This brief covers 9 crystals that contain silicon. Their band gaps were calculated with HSE06, run in the unnamed plane-wave code. Each structure had first been relaxed with PBE. Mean atomic masses are given for reference and follow from the formulae.

| crystal | structure | mean atomic mass (u) | band gap (eV) |
|---|---|---|---|
| SiO2 | P6_222 | 20 | 7.3 |
| TiSiO4 | Cmmm | 23 | 2.7 |
| Si6SnC7 | R3m | 27 | 1.6 |
| ZnSiO3 | Pmn2_1 | 28 | 4.4 |
| Si7Sn | Pmm2 | 39 | 0.8 |
| Ti2SiPbO6 | P4/mmm | 43 | 2.9 |
| Si5Sn | P3m1 | 43 | 0.6 |
| PdRuSi2 | P2_1/m | 66 | 0.0 |
| WSi2 | P6_422 | 80 | 0.4 |

- The largest band gap belongs to SiO2 and the smallest band gap to PdRuSi2.
- As a tendency, a higher mean atomic mass goes with a smaller band gap.
- For ZnSiO3 and TiSiO4 the order is different: ZnSiO3 has the higher mean atomic mass (28 u versus 23 u), while its band gap (4.4 eV) is larger than that of TiSiO4 (2.7 eV).
- A further exception is Ti2SiPbO6 against Si6SnC7. Ti2SiPbO6 has the higher mean atomic mass (43 u against 27 u), yet its band gap, at 2.9 eV, is larger than the 1.6 eV of Si6SnC7.
- The 4 crystals that contain oxygen have a mean band gap of 4.3 eV, against 0.7 eV for the others.